For 8 crystals that contain strontium, the band gaps were computed at the LDA (VWN) level in FLEUR MaX-R8.1 and are listed here. The crystal structures had been relaxed with PBEsol before these calculations. The column for mean atomic mass came from the formula alone, not from the calculations.

| crystal | structure | mean atomic mass (u) | band gap (eV) |
|---|---|---|---|
| SrTiO3 | cubic perovskite | 37 | 1.787 |
| SrZrO3 | cubic perovskite | 45 | 3.261 |
| SrNbO3 | cubic perovskite | 46 | 0.000 |
| BaSr5H3N3 | P31m | 52 | 1.822 |
| SrHfO3 | cubic perovskite | 63 | 3.647 |
| Sr3Li | Fm-3m | 67 | 0.000 |
| BaSrHf2O6 | Cmmm | 68 | 3.543 |
| SrHg | CsCl type | 144 | 0.000 |

The band gap rose steadily along SrTiO3 1.787 eV, SrZrO3 3.261 eV, SrHfO3 3.647 eV, a series in which one element was replaced by the next one down its group. No clear trend linked the mean atomic mass to the band gap in this set of crystals. Taking only the 5 crystals that contain oxygen gave a mean band gap of 2.448 eV. The other crystals averaged 0.607 eV. A similar mean atomic mass did not mean a similar band gap: Sr3Li had 67 u and 0.000 eV, BaSrHf2O6 had 68 u and 3.543 eV.